# Table of surface energy, band gap and ionisation energy for films with (100) faces

The table below lists the surface energy, band gap and ionisation energy of 8 films with (100) faces, all calculated with r2SCAN+D3(BJ) in the unnamed code.

| crystal | crystal structure | film | surface energy (J/m²) | band gap (eV) | ionisation energy (eV) |
|---|---|---|---|---|---|
| ZrHfO4(100) | Pmmn | 7.2 Å | 1.46 | 4.062 | 6.11 |
| SnO2(100) | rutile | 9.7 Å | 1.66 | 2.237 | 8.42 |
| V2O5(100) | Pmmn | 7.1 Å | 0.66 | 2.211 | 7.92 |
| Zn2GeSnAs4(100) | I-4 | 11.5 Å | 1.05 | 0.595 | 5.21 |
| ZnP2(100) | Pna2_1 | 4.6 Å | 0.78 | 1.803 | 5.19 |
| Ag2HgGeSe4(100) | I-42m | 5.9 Å | 0.52 | 1.415 | 5.89 |
| Ag2SnSeS2(100) | Cmc2_1 | 18.3 Å | 0.33 | 0.917 | 5.50 |
| ScZrTaO6(100) | P4_2nm | 9.6 Å | 1.49 | 4.077 | 8.02 |

ScZrTaO6(100) shows the largest band gap in this set, 4.077 eV, and Zn2GeSnAs4(100) the smallest, 0.595 eV. On the whole, the ionisation energy follows the band gap: where the band gap is larger, the ionisation energy tends to be higher too. ZnP2(100) and Ag2SnSeS2(100) break the pattern: ZnP2(100) has the larger band gap of the two (1.803 eV versus 0.917 eV), and still its ionisation energy (5.19 eV) is lower than that of Ag2SnSeS2(100) (5.50 eV).